CHGNet 0.3.0+D3(BJ) calculations in the chgnet package give the volume per atom and density of the 14 crystals that contain hafnium listed here. The mean atomic mass follows directly from each formula.

```
crystal	volume per atom (Å³)	mean atomic mass (u)	density (g/cm³)
HfBr2F2 (Cmmm)	29.2	75.3	4.3
HfTiS4 (P2/m)	19.9	59.1	4.9
HfTi2GeO8 (P2)	11.9	39.6	5.5
HfSi2SnO8 (Pm)	10.1	40.1	6.6
HfS2 (P4_2/nmc)	19.7	80.9	6.8
Sr2HfSnO6 (P4/m)	13.6	56.8	6.9
Zr3HfO8 (Amm2)	11.3	48.3	7.1
ZrHfSe4 (P-4m2)	22.8	97.6	7.1
HfSn3Te8 (P-3m1)	30.1	129.6	7.2
BaSrHf2O6 (P4/mmm)	14.3	67.8	7.9
HfGeO4 (Cmmm)	11.1	52.5	7.9
Ce2HfO6 (P-3m1)	12.5	61.6	8.2
HfSe2 (P4_2/nmc)	22.6	112.1	8.2
HfO2 (Pca2_1)	11.1	70.2	10.5
```

The volume per atom ranges from 10.1 Å³ for HfSi2SnO8 to 30.1 Å³ for HfSn3Te8. Crystals with a higher mean atomic mass mostly have a larger volume per atom as well. Against this tendency, HfO2 has a higher mean atomic mass than Sr2HfSnO6 (70.2 u against 56.8 u) and yet a smaller volume per atom (11.1 Å³ against 13.6 Å³). For the 8 crystals that contain oxygen, the mean volume per atom is 12.0 Å³. For the rest it is 24.1 Å³.